The table below gives band gaps for 10 crystals of space group P1 that contain oxygen, calculated with PBE using VASP. Keep in mind that the mean atomic mass is fixed by the formula alone and is not a calculated result.

```
crystal	mean atomic mass (u)	band gap (eV)
CaAl2Si6O16	21	4.53
AlSbO3	39	3.98
H4C6NClO2	11	3.25
H22C6O5	5	4.64
SnPb2O3	97	1.26
Ga2O3	37	1.48
Ga2Ge2O3	48	0.00
SiGeO4	27	4.40
Mg2Ti3O3	30	0.00
AlGa3O6	33	2.42
```

Across the table, a larger band gap tends to go with a lower mean atomic mass. Compare AlSbO3 with Mg2Ti3O3. Although AlSbO3 has the larger band gap (3.98 eV, against 0.00 eV), its mean atomic mass of 39 u is higher than the 30 u of Mg2Ti3O3. On average, the band gap is 1.30 eV for the 3 crystals that contain gallium, and 3.15 eV for the rest.